### Density, transverse speed of sound and maximum zone-centre phonon frequency without LO shift computed for crystals of three elements

This table contains calculated values of density, transverse speed of sound and maximum zone-centre phonon frequency without LO shift for 17 crystals of three elements. The calculations used PET-OMat-S and were carried out in UPET 0.3.1.

```
crystal                density (g/cm³)  transverse speed of sound (km/s)  max. phonon at Γ, no LO shift (cm⁻¹)
Al4AsP3 (Amm2)                    2.66                               4.1                                   418
Ti5VN6 (C2/m)                     5.46                               5.3                                   602
AlNi6Au (P4/mmm)                 10.05                               2.6                                   328
RbGa6Au4 (P-6m2)                  9.55                               1.5                                   158
NiPdSn2 (P-3m1)                   8.76                               2.0                                   229
FeNi6Pt (Fm-3m)                  10.78                               2.9                                   286
NiCu2Ag (I4/mmm)                  9.40                               2.1                                   234
Ca3SeS2 (P-3m1)                   2.99                               3.5                                   297
Mg5SeS4 (C2/m)                    2.96                               4.1                                   307
AlGa2Co2 (P-3m1)                  6.86                               3.1                                   365
Ti2AgPt (P4/mmm)                 10.10                               2.3                                   242
HfPdGe (half-Heusler)            10.27                               2.3                                   196
NiPdSn8 (C222)                    7.63                               1.6                                   169
Ta6CN2 (C2/m)                    15.21                               2.6                                   641
HfFePd6 (P4/mmm)                 11.75                               2.5                                   203
HfPtGe (half-Heusler)            12.60                               2.1                                   172
NbWSi2 (Immm)                     9.04                               2.7                                   387
```

Transverse speed of sound ranges from 1.5 km/s for RbGa6Au4 to 5.3 km/s for Ti5VN6. In general, where the maximum zone-centre phonon frequency without LO shift is higher, the transverse speed of sound is higher too. Compare Ta6CN2 (maximum zone-centre phonon frequency without LO shift 641 cm⁻¹, transverse speed of sound 2.6 km/s) with Mg5SeS4 (maximum zone-centre phonon frequency without LO shift 307 cm⁻¹, transverse speed of sound 4.1 km/s). Here the crystal with the higher maximum zone-centre phonon frequency without LO shift has the lower transverse speed of sound. The 4 crystals that contain palladium have a mean transverse speed of sound of 2.1 km/s. The others have a mean of 3.0 km/s.